The table below lists the effective hole mass, ionisation energy and in-plane Young's modulus of 17 single layers, calculated with PBEsol in GPAW.

```
crystal    hole mass (mₑ)  ionisation energy (eV)  in-plane Young's modulus (N/m)
Sc2Te3              0.151                     5.2                              66
Ga2TeSe             0.185                     5.6                              63
GeSb2Te4            0.228                     4.9                              88
PbBi2Te4            0.230                     5.4                              70
ScSbTeSe2           0.387                     5.7                              66
ZrSnS4              0.444                     6.5                              60
W2MoSe6             0.504                     5.2                             122
PbBi2Se4            0.660                     5.9                              82
Mg2Br3Cl            0.721                     6.6                              28
PtS2                0.747                     6.4                              81
PbI2                1.118                     6.3                              14
HgCl2               1.334                     7.5                              10
GeSnO2              1.341                     5.5                              14
PbCl2               1.862                     7.2                              16
CrCl3               3.001                     6.5                              36
Ga2SeS              3.203                     6.0                              76
SnO2                3.544                     8.4                             126
```

The data suggest a general tendency: where the effective hole mass is larger, the ionisation energy is usually higher too. One departure from the trend concerns GeSnO2 and ZrSnS4. With 1.341 mₑ against 0.444 mₑ, GeSnO2 has the larger effective hole mass, but its ionisation energy (5.5 eV) is lower than that of ZrSnS4 (6.5 eV). Another departure is seen for Ga2SeS relative to Mg2Br3Cl, where a larger effective hole mass of 3.203 mₑ, against 0.721 mₑ, is accompanied by an ionisation energy that is lower (6.0 eV as opposed to 6.6 eV for Mg2Br3Cl). A comparison of HgCl2 and GeSnO2 shows that a nearly equal effective hole mass (1.334 mₑ, 1.341 mₑ) can go with a clearly different ionisation energy (7.5 eV, 5.5 eV).